## The layer spacing, energy above the bulk and band gap of sheets that contain bromine

Calculations with PBE+D3(BJ), run in VASP 6.6.1, supply the layer spacing, energy above the bulk and band gap of the 10 sheets that contain bromine in the table.

| crystal | form | layer spacing (Å) | energy above the bulk (J/m²) | band gap (eV) |
|---|---|---|---|---|
| NiBr2 | 2 layers | 6.0986 | 0.26 | 0.68 |
| GaCuBr4 | 2 layers | 6.1372 | 0.26 | 0.35 |
| ScAgBr4 | 2 layers | 6.2185 | 0.23 | 1.34 |
| MgBr2 | 3 layers | 6.2707 | 0.22 | 4.63 |
| GdYBr6 | 2 layers | 6.3995 | 0.18 | 2.28 |
| LaBr2 | 2 layers | 6.8761 | 0.25 | 0.00 |
| Hg2PBr | 3 layers | 7.3354 | 0.34 | 0.00 |
| ZrTiBr2 | 2 layers | 9.3225 | 0.38 | 0.00 |
| ZrBr | 2 layers | 9.3459 | 0.35 | 0.00 |
| Y2BBr2N | 2 layers | 9.8799 | 0.25 | 0.00 |

The energy above the bulk ranges from 0.18 J/m² for GdYBr6 to 0.38 J/m² for ZrTiBr2. On the whole, the energy above the bulk falls as the band gap rises: where the band gap is larger, the energy above the bulk is mostly lower. One exception involves NiBr2 and LaBr2. Although NiBr2 has the larger band gap, with 0.68 eV against 0.00 eV, its energy above the bulk of 0.26 J/m² is higher than that of LaBr2, 0.25 J/m².